For 17 crystals that contain carbon, the density and formation energy listed in the table are results of calculations carried out with GPAW at the PBEsol level.

```
crystal      structure  density (g/cm³)  formation energy (eV/atom)
Ta3Ga2Mo3C4       P3m1             11.3                       -0.44
Ta2WC3           P-3m1             15.0                       -0.39
Ta2WC3            Cmcm             15.0                       -0.38
Si3Ge2SnC2        Cmm2              4.8                        0.35
VMoC2             P3m1              7.3                       -0.15
Ge5Pb2C           P3m1              6.9                        0.64
Si4Ge2SnC           Pm              4.2                        0.25
NbC          NiAs type              8.0                       -0.55
Si4GeSnC6           Cm              4.5                        0.10
KCNO               R3m              1.7                       -1.01
Hf2TaC3           C2/m             13.5                       -0.92
Fe4C             Pm-3m              7.5                        0.11
Ti2SiC            R-3m              4.4                       -0.79
Sn2CS         P6_3/mmc              6.6                        0.43
GePb3C2         P6_3mc              8.9                        1.18
CrMoC2            Pmm2              7.8                       -0.11
Si5C3             Cmm2              3.0                        0.44
```

Across the table, the formation energy and the density appear largely unrelated. The highest formation energy in the set belongs to GePb3C2 (1.18 eV/atom), and the lowest to KCNO (-1.01 eV/atom). The 5 crystals that contain germanium have a mean formation energy of 0.50 eV/atom, compared with -0.31 eV/atom for the remainder.

These calculations leave open whether each of the crystals can be made, and several of them have so far existed only on paper.